Calculated substitution energy, distance to the site's neighbours and change in volume per atom for zinc-doped crystals

This table holds calculated values of the substitution energy, distance to the site's neighbours and change in volume per atom for 10 zinc-doped crystals. The calculations were done in SevenNet at the SevenNet-l3i5 level.

| crystal | crystal structure | defect | substitution energy (eV) | mean distance to neighbours (Å) | change in volume (%) |
|---|---|---|---|---|---|
| AlAs | wurtzite | Zn-doped, cell of 36 atoms | 0.61 | 2.497 | 0.1 |
| Al3InN4 | P3m1 | Zn-doped, cell of 32 atoms | 0.18 | 2.019 | −2.2 |
| Al4CuRh | I422 | Zn-doped, cell of 24 atoms | 0.35 | 2.963 | 0.1 |
| CaAgP | P-62m | Zn-doped, cell of 27 atoms | −0.28 | 3.005 | −0.4 |
| Al2Ir | P4/mmm | Zn-doped, cell of 24 atoms | 0.27 | 2.801 | −0.1 |
| AlBO3 | R-3c | Zn-doped, cell of 40 atoms | 5.93 | 1.799 | 3.1 |
| TiAl2 | I4_1/amd | Zn-doped, cell of 24 atoms | 0.18 | 2.818 | −0.4 |
| CdCN2 | R-3m | Zn-doped, cell of 32 atoms | −0.17 | 2.246 | −2.5 |
| InAlN2 | P3m1 | Zn-doped, cell of 32 atoms | 3.19 | 2.112 | 0.8 |
| Y3In2N5 | R-3m | Zn-doped, cell of 30 atoms | 0.41 | 2.382 | −1.3 |

Zn-doped AlBO3 has the largest change in volume per atom of the table, 3.1 %. At the other end is Zn-doped CdCN2, with −2.5 %. There is a general tendency for the change in volume per atom to be larger in crystals whose substitution energy is higher. An exception appears with Zn-doped Al3InN4 and Zn-doped CaAgP. The change in volume per atom of Zn-doped Al3InN4 is smaller (−2.2 %, against −0.4 % for Zn-doped CaAgP), even though Zn-doped Al3InN4 has the higher substitution energy (0.18 eV, against −0.28 eV). The mean change in volume per atom is −1.3 % among the 4 crystals that contain nitrogen and 0.4 % among the rest. For these energies, the defects are neutral and the pure elements serve as the source and sink of atoms.